Calculated band gap, mean nearest-neighbour distance, effective hole mass and formation energy of crystals of space group Pm

The table lists the band gap, mean nearest-neighbour distance, effective hole mass and formation energy of 9 crystals of space group Pm, calculated with r2SCAN+rVV10 in the unnamed plane-wave code.

```
crystal	band gap (eV)	mean nearest-neighbour distance (Å)	hole mass (mₑ)	formation energy (eV/atom)
SrPb3O4	2.217	2.26	0.975	-1.6954
Pb4SO3	2.020	2.27	2.605	-0.9771
AlGa2As2P	1.678	2.40	0.207	-0.5170
AlGa4In3P8	1.590	2.39	0.233	-0.4599
Al4Si4TeS3	1.386	2.36	0.307	-0.5985
Al4Si4Te3S	1.151	2.45	0.451	-0.3883
Ge2Sn2Se3S	1.017	2.58	0.432	-0.3615
Ge4TeSeSO	0.609	2.32	0.424	-0.3300
GePb3Se4	0.472	2.70	0.391	-0.3707
```

- The mean nearest-neighbour distance ranges from 2.26 Å for SrPb3O4 to 2.70 Å for GePb3Se4.
- Crystals with a larger band gap generally have a smaller mean nearest-neighbour distance.
- Take AlGa2As2P and Ge4TeSeSO. The band gap of AlGa2As2P is larger, 1.678 eV against 0.609 eV, but its mean nearest-neighbour distance, 2.40 Å, is larger than that of Ge4TeSeSO, 2.32 Å.